**Table of density and minimum direct gap: crystals that contain bismuth**

For 13 crystals that contain bismuth we calculated the density and minimum direct gap with PBE in GPAW. The values are set out in the following table.

| crystal | structure | density (g/cm³) | minimum direct gap (eV) |
|---|---|---|---|
| AlBiO3 | R3c | 8.19 | 3.1 |
| PbBiClO2 | Cmcm | 7.86 | 2.1 |
| K4AgAuBi2 | C2/m | 4.98 | 1.0 |
| ZrCoBi | half-Heusler | 9.93 | 1.7 |
| NaTi2BiO6 | P4mm | 5.28 | 2.5 |
| BaMg2Bi2 | P-3m1 | 5.75 | 0.5 |
| LiBiSe2 | R-3m | 6.32 | 1.0 |
| Bi2O3 | P-3m1 | 9.82 | 1.6 |
| RbBiO2 | R-3m | 7.07 | 1.6 |
| KHf2BiO6 | Amm2 | 7.99 | 3.8 |
| ScNiBi | half-Heusler | 8.50 | 0.9 |
| Ag6BiSbSe6 | R3 | 6.67 | 1.2 |
| LaAl2BiO6 | P-3m1 | 6.10 | 2.5 |

The highest density belongs to ZrCoBi (9.93 g/cm³) and the lowest to K4AgAuBi2 (4.98 g/cm³). No clear trend links minimum direct gap with density across these crystals. PBE typically overestimates volumes slightly, which leaves densities slightly underestimated.